None of the numbers below were measured. The maximum zone-centre phonon frequency without LO shift and Poisson's ratio of these 6 crystals of space group P2_1/c that contain oxygen were calculated with PBE in the unnamed plane-wave code.

```
crystal    max. phonon at Γ, no LO shift (cm⁻¹)  Poisson's ratio
La2NiSnO6                                574.89            0.322
ZrO2                                     721.65            0.302
HfO2                                     739.90            0.293
HfGeO4                                   765.79            0.278
TiO2                                     760.54            0.236
HfSe2O6                                  889.08            0.233
```

No crystal in the table exceeds the maximum zone-centre phonon frequency without LO shift of HfSe2O6, at 889.08 cm⁻¹, and none falls below that of La2NiSnO6, at 574.89 cm⁻¹. There is a clear tendency here for a higher maximum zone-centre phonon frequency without LO shift to come with a lower Poisson's ratio. Compare HfGeO4 with TiO2. HfGeO4 has a higher maximum zone-centre phonon frequency without LO shift, 765.79 cm⁻¹ against 760.54 cm⁻¹, and still its Poisson's ratio, at 0.278, is higher than that of TiO2, at 0.236. Averaged over the 3 crystals that contain hafnium, the maximum zone-centre phonon frequency without LO shift is 798.26 cm⁻¹. Averaged over all the others, it is 685.69 cm⁻¹.